The table collects the calculated surface energy, work function and density of states near the Fermi level of 17 films with (001) faces, obtained with r2SCAN as implemented in the unnamed plane-wave code.

```
crystal,crystal structure,film,surface energy (J/m²),work function (eV),DOS within 0.2 eV of the Fermi level (states/eV per atom)
Pt(001),fcc,9.9 Å,2.073,5.723,1.6
PdSe2(001),Pa-3,15.8 Å,0.290,5.030,0.5
Pd2Pt(001),I4/mmm,17.8 Å,1.746,5.024,1.9
Ni3Sn2(001),Pnma,16.4 Å,1.292,4.708,0.6
NiSbS(001),P2_13,8.8 Å,0.498,4.698,0.4
Cu(001),fcc,14.3 Å,1.761,4.556,0.3
NiSi(001),Pnma,11.0 Å,2.057,4.479,0.4
AuSn4(001),Ccce,9.8 Å,0.434,4.427,0.4
MgAl2Cu(001),Cmcm,3.5 Å,1.589,4.154,0.7
Ta2NbC3(001),Immm,9.4 Å,3.511,3.956,0.3
YP(001),rock salt,11.2 Å,0.813,3.910,0.0
Ti2MoSi6(001),C222,12.9 Å,2.068,3.667,0.6
NbC(001),rock salt,11.2 Å,1.546,3.604,0.3
Ta4NbC4(001),I4/m,4.4 Å,2.114,3.418,0.5
LaRhSi(001),P2_13,12.7 Å,1.429,3.226,0.6
ThPd(001),Pnma,11.6 Å,1.453,2.989,1.0
TiN(001),rock salt,8.5 Å,1.544,2.638,0.5
```

For the crystals considered here, density of states near the Fermi level and work function vary largely independently of each other. The largest work function in the table is found for Pt(001) (5.723 eV), and the smallest work function for TiN(001) (2.638 eV).